Here we list 7 crystals of space group P4_2/mnm that contain tantalum together with their volume per atom, density and band gap. The values are results of PBE calculations that we run in VASP 6.6.1. The mean atomic mass needs no calculation, since the formula fixes it.

| crystal | volume per atom (Å³) | density (g/cm³) | band gap (eV) | mean atomic mass (u) |
|---|---|---|---|---|
| CaTa2O6 | 12.9 | 7.1 | 2.606 | 55.3 |
| Ta2ZnO6 | 11.9 | 8.1 | 2.853 | 58.1 |
| Ta | 18.7 | 16.1 | 0.000 | 180.9 |
| Ta2VO6 | 11.7 | 8.0 | 0.000 | 56.5 |
| Ta2FeO6 | 11.8 | 8.0 | 0.177 | 57.1 |
| MgTa2O6 | 11.7 | 7.6 | 2.856 | 53.6 |
| TaO2 | 12.0 | 9.8 | 0.000 | 71.0 |

The table places Ta at one end of the density range, with 16.1 g/cm³, and CaTa2O6 at the other, with 7.1 g/cm³. In most cases, a higher mean atomic mass goes together with a higher density.

Compare CaTa2O6 with MgTa2O6: CaTa2O6 has the higher mean atomic mass, 55.3 u against 53.6 u, while its density of 7.1 g/cm³ is lower than the 7.6 g/cm³ of MgTa2O6. CaTa2O6 is less dense than MgTa2O6 even though its atoms are heavier. The reason is that they take up more room: 12.9 Å³ per atom against 11.7 Å³.